Table: Debye temperature, Fermi velocity and bulk modulus for crystals that contain thorium

The table below lists the Debye temperature, Fermi velocity and bulk modulus of 12 crystals that contain thorium, which I calculated with PBEsol in the unnamed code.

```
crystal  structure  elastic Debye temperature (K)  mean Fermi velocity (×10⁵ m/s)  bulk modulus (GPa)
ThSi     NiAs type                         199.95                            3.73               78.33
ThAl          Cmcm                         227.37                            3.50               74.49
ThPb          R-3m                         175.41                            4.82               69.34
ThPt          Cmcm                         162.44                            5.14              135.99
ThAg2       P6/mmm                         226.43                            4.28               97.99
ThIr          Cmcm                         149.29                            6.11              147.54
ThN      rock salt                         354.33                            7.29              192.74
ThRh          Cmcm                         159.54                            5.72              128.04
ThAu          Cmcm                         153.87                            3.31              102.32
ThSi2       P6/mmm                         313.62                            5.96              117.49
ThGa          Cmcm                         238.01                            3.83               84.65
ThCu2       P6/mmm                         235.65                            4.16              107.22
```

I find the highest Fermi velocity for ThN, at 7.29 ×10⁵ m/s, and the lowest for ThAu, at 3.31 ×10⁵ m/s. Where the Fermi velocity is higher, the bulk modulus is mostly higher as well. Compare ThPb and ThAu. The Fermi velocity is 4.82 ×10⁵ m/s for ThPb and 3.31 ×10⁵ m/s for ThAu, the bulk modulus 69.34 GPa and 102.32 GPa. Here the crystal with the higher Fermi velocity has the lower bulk modulus, contrary to the trend.